Table of work function and density of states near the Fermi level for films with (100) faces

Calculated values of work function and density of states near the Fermi level are given below for 9 films with (100) faces. All calculations were performed with PBEsol in VASP 6.6.1.

| crystal | crystal structure | film | work function (eV) | DOS within 0.2 eV of the Fermi level (states/eV per atom) |
|---|---|---|---|---|
| RhO2(100) | rutile | 6.7 Å | 6.33 | 0.927 |
| NbVS4(100) | Cmmm | 8.2 Å | 5.27 | 0.892 |
| CoW2B2(100) | Immm | 6.3 Å | 4.78 | 0.553 |
| ZrVP(100) | Pnma | 13.1 Å | 4.61 | 0.643 |
| VRh8(100) | – | 8 Å, Rh at the surface | 4.57 | 1.214 |
| Ga2Pd4BiSb(100) | – | 7 Å, Bi at the surface | 4.38 | 0.415 |
| Al4CuAu(100) | I422 | 12.3 Å | 4.37 | 0.378 |
| Sc2InNiPd(100) | – | 7 Å, Pd at the surface | 3.54 | 0.703 |
| CaLi2(100) | I4/mmm | 5.7 Å | 2.93 | 0.996 |

VRh8(100) shows the highest density of states near the Fermi level of the table and Al4CuAu(100) the lowest. Within this set, the density of states near the Fermi level and the work function vary without a clear connection. Among the listed crystals, 3 contain vanadium. Their mean density of states near the Fermi level is 0.916 states/eV per atom, compared with 0.662 states/eV per atom for the rest.